For 9 crystals of space group P4/nmm, the net spin moments per atom were calculated with PBE in VASP and are given in the table. All crystal structures had previously been relaxed using PBEsol. The mean atomic mass is fixed by the formula of each crystal.

<table>
<tr><th>crystal</th><th>mean atomic mass (u)</th><th>net moment per atom (μB)</th></tr>
<tr><td>BaCrS2</td><td>63</td><td>0.99</td></tr>
<tr><td>LaCrSbO</td><td>82</td><td>0.64</td></tr>
<tr><td>TiCrN2</td><td>32</td><td>0.59</td></tr>
<tr><td>LaMnSi</td><td>74</td><td>0.59</td></tr>
<tr><td>LaCrAsO</td><td>70</td><td>0.58</td></tr>
<tr><td>LaCrPO</td><td>59</td><td>0.54</td></tr>
<tr><td>CeCrAsS</td><td>75</td><td>0.00</td></tr>
<tr><td>MnFeAs</td><td>62</td><td>0.00</td></tr>
<tr><td>LaCrAsS</td><td>74</td><td>0.00</td></tr>
</table>

- In the series LaCrPO 0.54 μB, LaCrAsO 0.58 μB, LaCrSbO 0.64 μB, the net spin moment per atom rises at each step down the group.
- Within this table, the net spin moment per atom cannot be read from the mean atomic mass.
- Averaged over the 4 crystals that contain arsenic, the net spin moment per atom is 0.14 μB. The remaining crystals average 0.67 μB.
- BaCrS2 and MnFeAs have nearly the same mean atomic mass (63 u and 62 u) but clearly different net spin moments per atom (0.99 μB and 0.00 μB).